Results for crystals of space group C2/m that contain nickel, Fermi velocity and net spin moment per atom

The table below lists the Fermi velocity and net spin moment per atom of 7 crystals of space group C2/m that contain nickel, all calculated with PBEsol in Quantum ESPRESSO.

```
crystal  mean Fermi velocity (×10⁵ m/s)  net moment per atom (μB)
NiAu                               2.28                       0.2
Ni2PdPt                            2.60                       0.5
NiPd                               2.39                       0.5
CoNi2Cu                            2.70                       0.7
Co2NiPt                            3.06                       1.1
FeNi3                              2.58                       1.1
FeNi                               3.12                       1.6
```

There is a general tendency for the Fermi velocity to be higher where the net spin moment per atom is larger, with some exceptions. The trend breaks for FeNi3 relative to CoNi2Cu, where a larger net spin moment per atom (1.1 μB rather than 0.7 μB) comes with a Fermi velocity that is lower, namely 2.58 ×10⁵ m/s rather than 2.70 ×10⁵ m/s. Looking at the net spin moment per atom, the extremes are FeNi at 1.6 μB and NiAu at 0.2 μB.